### Crystals that contain carbon compared by elastic constant C12, maximum zone-centre phonon frequency without LO shift and density

The elastic constant C12, maximum zone-centre phonon frequency without LO shift and density shown here were calculated for 8 crystals that contain carbon with MACE at the MACE-MPA-0 level.

\begin{tabular}{lrrrr}
\hline
crystal & structure & C12 (GPa) & max. phonon at Γ, no LO shift (cm⁻¹) & density (g/cm³) \\
\hline
Ta2Al3C4 & P6\_3/mmc & 187.9 & 837 & 8.0 \\
Zr3C2 & P6\_3/mmc & 89.9 & 574 & 6.2 \\
Ga2CO & P3m1 & 87.7 & 572 & 5.5 \\
TiTaSiC & R3m & 137.0 & 547 & 8.3 \\
HfCr2CN2 & I4/mmm & 133.1 & 522 & 8.8 \\
HfNbSiC & R3m & 110.0 & 497 & 8.6 \\
Ca3ZrAs2C & P-6m2 & 69.2 & 387 & 3.5 \\
NbC & zinc blende & 112.8 & 368 & 6.2 \\
\hline
\end{tabular}

For most crystals, the higher the density, the higher the elastic constant C12. The trend does not always hold. HfCr2CN2 has a higher density than Ta2Al3C4 (8.8 g/cm³ against 8.0 g/cm³), yet its elastic constant C12 is lower: 133.1 GPa compared with 187.9 GPa. At 8.8 g/cm³, the density of HfCr2CN2 is the highest in the table. At 3.5 g/cm³, that of Ca3ZrAs2C is the lowest.